# Point defects in crystals that contain titanium, computed density of states near the Fermi level, change in volume per atom and distance to the site's neighbours

8 point defects in crystals that contain titanium are listed below with their density of states near the Fermi level, change in volume per atom and distance to the site's neighbours. All values were calculated with PBEsol in VASP.

| crystal | crystal structure | defect | DOS within 0.4 eV of the Fermi level (states/eV per atom) | change in volume (%) | mean distance to neighbours (Å) |
|---|---|---|---|---|---|
| TiCo2Sn | Heusler | In-doped, cell of 32 atoms | 0.557 | -0.124 | 2.6161 |
| Zr4Ti4N5 | P-4m2 | 10% C | 0.572 | 0.635 | 2.1998 |
| HfTi2TaSi8 | Pm | Mg-doped, cell of 24 atoms | 0.313 | 1.812 | 2.7295 |
| Ti3NbSi8 | Amm2 | 6.25% As | 0.397 | 1.216 | 2.6252 |
| Ti2Al3Co | P4mm | 8.33% Zn | 0.762 | -0.371 | 2.8175 |
| Ti2ZnCuSi4 | P-4m2 | 25% Ta | 0.233 | 0.796 | 2.7518 |
| Ti3VC2N2 | R3m | 12.5% S | 0.364 | 3.080 | 2.3124 |
| ZrTiSiGe | Pm | 25% Al | 0.421 | 1.372 | 2.7082 |

Ti2Al3Co with 8.33% Zn has the highest density of states near the Fermi level in the table (0.762 states/eV per atom), and Ti2ZnCuSi4 with 25% Ta has the lowest density of states near the Fermi level (0.233 states/eV per atom). A higher density of states near the Fermi level mostly goes with a smaller change in volume per atom in this table. Ti3VC2N2 with 12.5% S runs against this: its density of states near the Fermi level is higher than that of Ti2ZnCuSi4 with 25% Ta (0.364 states/eV per atom against 0.233 states/eV per atom), yet its change in volume per atom is larger (3.080 % against 0.796 %). Of the listed crystals, 4 contain silicon. Their mean density of states near the Fermi level is 0.341 states/eV per atom, against 0.564 states/eV per atom for the remainder.